We calculate the density, band gap and volume per atom of 14 crystals that contain potassium. We use PBEsol and run the calculations in Quantum ESPRESSO. The table below shows the results. No calculation gives the mean atomic mass. We take it from the formula.

```
crystal          structure  density (g/cm³)  band gap (eV)  mean atomic mass (u)  volume per atom (Å³)
K5AgTe3              P-62m            2.983          1.167                  76.2                 42.44
KMnCu3S4             P-43m            3.774          0.000                  45.9                 20.19
KScPb2O6              Amm2            6.440          0.000                  59.4                 15.33
CsKB6H6              F-43m            2.124          4.524                  17.4                 13.57
K2TeO3                 P-3            3.543          3.419                  42.3                 19.82
K5NaSe3              P-62m            2.399          1.164                  50.6                 35.03
K4NiPt                R-3m            3.230          0.000                  68.4                 35.14
K3SbO4               P-43n            3.098          2.734                  37.9                 20.30
KBiO3     cubic perovskite            6.518          0.000                  59.2                 15.09
K3Sb              P6_3/mmc            2.416          0.452                  59.8                 41.08
K3ScCl6              Fm-3m            2.042          4.087                  37.5                 30.49
K2TiO3                Immm            3.637          0.894                  29.0                 13.24
KTcO4               I4_1/a            3.324          3.372                  33.3                 16.73
KInH2O2                 C2            3.781          0.197                  31.3                 13.76
```

Crystals with a larger band gap mostly have a lower density. K3Sb has a band gap of 0.452 eV and a density of 2.416 g/cm³. K2TeO3 has a larger band gap, 3.419 eV. Its density, 3.543 g/cm³, is nonetheless higher. This pair goes against the trend. We see the same break with K2TiO3 and K4NiPt. For K2TiO3, the band gap is 0.894 eV and the density is 3.637 g/cm³. For K4NiPt, the band gap is 0.000 eV and the density is 3.230 g/cm³. So K2TiO3 has the larger band gap, yet its density is higher.